Maximum atomic spin moment and density of states near the Fermi level across films that contain iron

Let's look at 9 films that contain iron. We use GPAW 26.7.0 with PBE to calculate their maximum atomic spin moment and density of states near the Fermi level, and the table sums them up. We don't relax the structures in these runs. That step uses PBEsol, a different method, and happens first.

```
crystal          crystal structure                    film  max. spin moment of an atom (μB)  DOS within 0.2 eV of the Fermi level (states/eV per atom)
MnGaFeBi(100)               Pmn2_1                   8.2 Å                              3.29                                                       0.65
FeRh(110)                        –  8 Å, Fe at the surface                              3.14                                                       0.84
InFeCo2(110)               Heusler                   8.3 Å                              2.70                                                       0.88
Fe3B10P2(010)                    –   8 Å, P at the surface                              0.86                                                       0.36
GaFe3(0001)               P6_3/mmc                   4.1 Å                              2.36                                                       1.20
AlFeCo2(110)               Heusler                   6.0 Å                              2.64                                                       0.78
FeCo(010)                     Cmme                   4.0 Å                              2.63                                                       0.94
FeGe(001)                    P2_13                   9.2 Å                              1.91                                                       0.95
MnAl2FeSn2(001)              P-4m2                  17.9 Å                              2.23                                                       0.63
```

GaFe3(0001) has the highest density of states near the Fermi level in the table, 1.20 states/eV per atom, and Fe3B10P2(010) has the lowest, 0.36 states/eV per atom. Knowing the density of states near the Fermi level of a crystal here tells us little about its maximum atomic spin moment.